For 11 crystals that contain bromine, the table reports the effective electron mass and minimum direct gap, computed at the LDA level in CP2K 2026.2. Mean atomic masses are included for reference. They follow from the formula of each crystal.

\begin{tabular}{lrrr}
\hline
crystal & electron mass (mₑ) & mean atomic mass (u) & minimum direct gap (eV) \\
\hline
In2IBr (Amm2) & 0.18 & 109 & 0.86 \\
RbCdBr3 (cubic perovskite) & 0.14 & 88 & 1.12 \\
MgZnBrN (R3m) & 0.15 & 46 & 1.24 \\
Cs2In2Br3Cl3 (Fmm2) & 0.22 & 84 & 1.27 \\
Cs2Pb2IBr5 (Cmmm) & 0.18 & 121 & 1.31 \\
Ga2PBr (R3m) & 0.36 & 63 & 1.38 \\
BiSBr (Pnma) & 0.36 & 107 & 1.83 \\
Na3I2Br (P4/mmm) & 0.25 & 67 & 2.36 \\
Cd3Br4Cl2 (P-1) & 0.26 & 81 & 2.83 \\
CsMgBr3 (P6\_3/mmc) & 0.28 & 79 & 3.91 \\
K4BrCl3 (Pmmm) & 0.35 & 43 & 4.53 \\
\hline
\end{tabular}

Crystals with a larger minimum direct gap tend to have a larger effective electron mass as well, although the relation is not strict. One case that departs from this is Cd3Br4Cl2, whose minimum direct gap of 2.83 eV exceeds the 1.38 eV of Ga2PBr, while its effective electron mass of 0.26 mₑ is smaller than the 0.36 mₑ of Ga2PBr.